Using PBE in Quantum ESPRESSO 7.5, we computed the formation energy, mean nearest-neighbour distance and density of states near the Fermi level of 13 crystals of space group P4/mmm. The table summarizes these results.

```
crystal    formation energy (eV/atom)  mean nearest-neighbour distance (Å)  DOS within 0.2 eV of the Fermi level (states/eV per atom)
ZrCoSi2                       -0.3781                                 2.72                                                      0.644
La2AlCoO6                     -2.7075                                 2.07                                                      0.343
SrCaAl2O6                     -2.5873                                 2.05                                                      0.647
BaSrRu2O6                     -1.7494                                 2.16                                                      0.462
NaLaRu2O6                     -1.6622                                 2.11                                                      0.690
YCoGe5                        -0.2304                                 2.64                                                      0.587
CoRuSi4                       -0.3534                                 2.34                                                      0.440
FeNi6Pt                       -0.0749                                 2.51                                                      1.249
SrCaFe2O6                     -1.9910                                 2.06                                                      0.212
Sr2NbVO6                      -2.8076                                 2.15                                                      0.274
TaNb2Ru3                      -0.2443                                 2.72                                                      1.027
SrRuSO2                       -1.2819                                 2.25                                                      0.677
ZnPd                          -0.5557                                 2.67                                                      0.224
```

We observe a positive trend between the formation energy and the mean nearest-neighbour distance. Exceptions may occur. An exception appears for FeNi6Pt and ZrCoSi2. Their formation energies are -0.0749 eV/atom and -0.3781 eV/atom, so the formation energy of FeNi6Pt is higher. Their mean nearest-neighbour distances are 2.51 Å and 2.72 Å, so the mean nearest-neighbour distance of FeNi6Pt is smaller.

These calculations do not show whether all of these crystals can be made. Some exist only on paper.